For 14 crystals that contain tellurium, the table gives the density, mean nearest-neighbour distance and formation energy. The calculations used PBEsol as implemented in the unnamed plane-wave code.

| crystal | structure | density (g/cm³) | mean nearest-neighbour distance (Å) | formation energy (eV/atom) |
|---|---|---|---|---|
| ScGeBiTe4 | I-4m2 | 6.5 | 2.9088 | -0.41 |
| Mg6Te5Se | C2/m | 4.8 | 2.8461 | -0.89 |
| ZnPb3Te4 | P-43m | 6.0 | 2.8316 | -0.12 |
| NaGaTe2 | I-42d | 4.4 | 2.7353 | -0.54 |
| CaGaInTe4 | I-4 | 5.4 | 2.7323 | -0.59 |
| Li2HgPbTe4 | I-42m | 5.9 | 2.7281 | -0.37 |
| Mg3Hg3Te4Se2 | P3m1 | 5.9 | 2.7163 | -0.57 |
| MgZnCd2Te4 | Pm | 5.3 | 2.7133 | -0.48 |
| Cd6Te3Se2S | P31m | 5.7 | 2.6326 | -0.46 |
| Mg2Hg2TeSe3 | R3m | 5.8 | 2.6197 | -0.61 |
| InCuTe2 | I-42d | 6.1 | 2.6183 | -0.22 |
| Mg4TeSe2S | P3m1 | 3.2 | 2.5531 | -1.14 |
| Zn2Cd2TeS3 | Pm | 5.0 | 2.4025 | -0.61 |
| In2Cu2TeSeS2 | P1 | 5.5 | 2.3805 | -0.37 |

- Crystals with a higher formation energy mostly have a higher density as well.
- For MgZnCd2Te4 and Mg2Hg2TeSe3 the order is not as expected. MgZnCd2Te4 has a higher formation energy (-0.48 eV/atom against -0.61 eV/atom) and a lower density (5.3 g/cm³ against 5.8 g/cm³).
- The highest density in the table is that of ScGeBiTe4, 6.5 g/cm³. The lowest is that of Mg4TeSe2S, 3.2 g/cm³.
- The 4 crystals that contain sulfur have a mean density of 4.8 g/cm³. The others have a mean of 5.6 g/cm³.